Density, formation energy and band gap of crystals of space group C2 that contain phosphorus

We calculated the density, formation energy and band gap of 14 crystals of space group C2 that contain phosphorus with r2SCAN, using the unnamed code. The results are listed below.

```
crystal        density (g/cm³)  formation energy (eV/atom)  band gap (eV)
Nb3AsP2                   6.97                       -1.00           0.00
Hg2Ge2Sb3P                6.75                        0.07           0.00
Zn2Ge2Sb3P                5.35                       -0.08           0.43
AlGa2In3Sb4P2             5.10                       -0.27           0.27
Cd2Sn2AsP3                4.99                       -0.18           0.56
Ga4Cu2P2Se3S              4.92                       -0.57           0.63
Cd2SiGeAs2P2              4.81                       -0.20           1.18
Zn2Sn2AsP3                4.79                       -0.27           0.99
Cu3Si2GeP6                3.91                       -0.17           0.00
InPSe2S2                  3.77                       -0.44           2.23
GaPSe2S2                  3.59                       -0.45           2.17
AlPSe2S2                  3.12                       -0.59           2.08
Mg3Si2GeP6                2.54                       -0.40           0.85
AlGaP2S8                  2.53                       -0.57           2.33
```

Crystals with a larger band gap mostly have a lower density. The tendency does not hold for Cd2Sn2AsP3 and Cu3Si2GeP6. Although Cd2Sn2AsP3 has a larger band gap (0.56 eV against 0.00 eV), its density of 4.99 g/cm³ is higher than the 3.91 g/cm³ of Cu3Si2GeP6.